# Crystals that contain sulfur compared by minimum direct gaps

The table lists the minimum direct gaps of 12 crystals that contain sulfur, calculated with r2SCAN+D4 in VASP 6.6.1. Structures: relaxed with PBE+D3(BJ) before the calculations reported here. The mean atomic mass is not a calculated result. It follows from the formula.

```
crystal    structure  mean atomic mass (u)  minimum direct gap (eV)
AgSO3         P2_1/m                  37.6                      1.8
AuSO3         P2_1/m                  55.4                      0.6
GaInS2         P-6m2                  62.2                      1.4
Sb2S3          P-3m1                  67.9                      0.5
Sb2S3           Pnma                  67.9                      1.3
InS            P-6m2                  73.4                      1.2
Sb4Se3S3      Pmn2_1                  82.0                      1.1
BiSBr           Pnma                 107.0                      2.3
Sb4Te4SeS         Pm                 110.8                      0.5
Sb4Te5S           Pm                 115.7                      0.3
HgS           P3_221                 116.3                      1.6
Hg3SeS2           C2                 124.1                      1.1
```

At 2.3 eV, the minimum direct gap of BiSBr is the largest. At 0.3 eV, that of Sb4Te5S is the smallest. In this table, minimum direct gap and mean atomic mass show no clear relation. Those that contain antimony, 5 in all, average 0.7 eV in minimum direct gap. The remaining crystals average 1.4 eV.